The values in this table are band gap and formation energy for 12 crystals that contain oxygen, calculated in VASP at the PBE+D3(BJ) level. The mean atomic mass column comes from the chemical formula alone, not from the calculations.

```
crystal,band gap (eV),mean atomic mass (u),formation energy (eV/atom)
Tl4O3 (P2_1/m),0.68,123.6,-0.675
RbNaI2O8 (R3m),2.38,40.9,-0.680
NaH4C3N3O4 (P-1),4.58,11.3,-0.921
CuSn3O4 (Pmm2),0.00,60.5,-1.092
In2CdSiO4 (P-3m1),0.00,54.3,-1.118
ScAuO2 (P4mm),0.00,68.5,-1.435
MgPbO2 (Amm2),0.71,65.9,-1.639
W3MoO8 (Imm2),0.72,64.6,-1.905
MgIn2SiO6 (P-6m2),0.46,37.8,-1.991
V2Mo2O11 (R-3m),0.72,31.3,-2.022
TaWO4 (P-6m2),0.00,71.5,-2.077
SiGeO4 (P2_1),4.05,27.5,-2.223
```

I could not see any consistent connection between the mean atomic masses and the formation energies in this set.

Calculations of this kind do not tell us whether all of these crystals can actually be made, and some of them exist only on paper.